**Crystals of space group Pmm2 that contain molybdenum: lattice parameter a, density and formation energy**

The table below lists lattice parameter a, density and formation energy for 12 crystals of space group Pmm2 that contain molybdenum. All values were calculated at the PBEsol level with SIESTA 5.4.2.

```
crystal     a (Å)  density (g/cm³)  formation energy (eV/atom)
NiAgMo2      2.66            10.34                      0.3396
NiAg2PtMo4   2.69            11.94                      0.2249
AgPtMo2      2.72            13.44                      0.1001
RuW2MoC4     2.89            12.57                     -0.0635
VW2MoC4      2.88            11.66                     -0.2297
TaW2MoC4     2.92            13.66                     -0.2662
TiTaMo2Si4   2.97             7.46                     -0.3937
HfMoSi2      3.17             8.68                     -0.4079
ZrMoSi2      3.21             6.27                     -0.4179
TiMoSi2      3.08             5.78                     -0.4697
WMoN2        2.85            12.73                     -0.6569
CrW2MoO12    3.70             5.41                     -2.0404
```

In general, the formation energy is lower where the lattice parameter a is larger. The relation is a tendency, not a rule. The tendency does not hold for TiTaMo2Si4 compared with WMoN2. With a larger lattice parameter a (2.97 Å, against 2.85 Å for WMoN2), TiTaMo2Si4 has a higher formation energy, -0.3937 eV/atom against -0.6569 eV/atom. No monotonic change of the lattice parameter a is found in the series TiMoSi2 3.08 Å, ZrMoSi2 3.21 Å, HfMoSi2 3.17 Å. It is not shown here that all of these crystals are obtainable. Several may exist only on paper.